How crystals of space group Imm2 that contain antimony compare in formation energy, maximum zone-centre phonon frequency without LO shift and minimum optical phonon frequency

Calculations with PBE in CP2K 2026.2 supply the formation energy, maximum zone-centre phonon frequency without LO shift and minimum optical phonon frequency of 7 crystals of space group Imm2 that contain antimony, which the following table sets side by side.

```
crystal	formation energy (eV/atom)	max. phonon at Γ, no LO shift (cm⁻¹)	min. optical phonon at Γ (cm⁻¹)
TaNbSb2	0.0080	224.90	100.81
AlIn2Sb3	-0.1382	289.66	41.11
AlGaInSb3	-0.1411	305.73	-43.19
GaIn2Sb2As	-0.1624	220.21	39.94
Ga2InSbP2	-0.2590	340.00	79.43
Al3Sb2As	-0.2605	335.11	67.24
Al3SbAs2	-0.3827	344.23	76.58
```

The highest formation energy belongs to TaNbSb2 (0.0080 eV/atom) and the lowest to Al3SbAs2 (-0.3827 eV/atom). Crystals with a higher maximum zone-centre phonon frequency without LO shift mostly have a lower formation energy. Compare AlIn2Sb3 with GaIn2Sb2As. The maximum zone-centre phonon frequency without LO shift is higher for AlIn2Sb3, 289.66 cm⁻¹ against 220.21 cm⁻¹, and still the formation energy of AlIn2Sb3 is higher: -0.1382 eV/atom against -0.1624 eV/atom. Split the table in two: 3 crystals contain arsenic and average a formation energy of -0.2685 eV/atom, and the remaining ones average -0.1326 eV/atom.

Negative numbers in the phonon column do not describe real vibrations. They represent imaginary frequencies, which reveal that the structure is unstable in this form.